This entry covers 10 crystals that contain nitrogen. Their Young's modulus and volume per atom were calculated with PET-MAD-S 1.6, using UPET 0.3.1.

| crystal | Young's modulus (GPa) | volume per atom (Å³) |
|---|---|---|
| Ga3SbPN (P3m1) | 81.2 | 19.641 |
| Nb3Ga3N8 (Pm) | 133.3 | 13.886 |
| Ga3SbN4 (Pm) | 133.7 | 12.891 |
| Sc5GaN6 (Cm) | 171.3 | 12.969 |
| YAl3In4N8 (Cm) | 172.6 | 13.695 |
| ZrHfTi2N2 (P2_1) | 276.8 | 13.941 |
| Zr2HfTi2NbN6 (Amm2) | 290.7 | 11.107 |
| V6CN2 (P312) | 325.4 | 10.459 |
| YSc4N5 (I4/m) | 354.3 | 11.989 |
| NbMo3C2N2 (Pm) | 448.7 | 10.631 |

Where the volume per atom is larger, the Young's modulus is mostly lower. ZrHfTi2N2 has a larger volume per atom than Ga3SbN4, at 13.941 Å³ against 12.891 Å³. Yet its Young's modulus is higher, at 276.8 GPa against 133.7 GPa. Averaged over the 4 crystals that contain gallium, the volume per atom is 14.847 Å³. Averaged over all others, it is 11.970 Å³.